### Mean nearest-neighbour distance and maximum zone-centre phonon frequency without LO shift across crystals that contain germanium

The table below gives mean nearest-neighbour distance and maximum zone-centre phonon frequency without LO shift for 14 crystals that contain germanium, all calculated with PET-OMat-S using UPET 0.3.1.

| crystal | mean nearest-neighbour distance (Å) | max. phonon at Γ, no LO shift (cm⁻¹) |
|---|---|---|
| NiPd3Ge4 (Pm) | 2.474 | 238 |
| Ni3PdSiGe3 (Pm) | 2.376 | 373 |
| Ti4Pd7Ge6 (Im-3m) | 2.624 | 239 |
| ZrGeN2 (P4/mmm) | 2.301 | 425 |
| Ti3VSi3Ge (Pm) | 2.489 | 444 |
| Nb4GeC3 (P-43m) | 2.173 | 601 |
| MoSiGe (P2_1/m) | 2.556 | 407 |
| Si3GeSn (Cm) | 2.437 | 468 |
| Mg2TiGeO6 (R3) | 1.919 | 677 |
| HfSi2GeO8 (P3m1) | 1.665 | 1183 |
| MoSiGe (P4/nmm) | 2.615 | 377 |
| TiWSi2Ge2 (Amm2) | 2.670 | 312 |
| CdGe4S5 (I4/mmm) | 2.668 | 227 |
| ZrSi2Ge3 (P3m1) | 2.459 | 360 |

The highest maximum zone-centre phonon frequency without LO shift in the table belongs to HfSi2GeO8 (1183 cm⁻¹), the lowest to CdGe4S5 (227 cm⁻¹). Where the maximum zone-centre phonon frequency without LO shift is higher, the mean nearest-neighbour distance is usually smaller.

Ti3VSi3Ge does not fit the trend. Compared with Ni3PdSiGe3, its maximum zone-centre phonon frequency without LO shift is higher (444 cm⁻¹ against 373 cm⁻¹), while its mean nearest-neighbour distance is larger (2.489 Å against 2.376 Å). Of the entries, 3 contain palladium. Their mean maximum zone-centre phonon frequency without LO shift is 283 cm⁻¹, while the other crystals come to 498 cm⁻¹.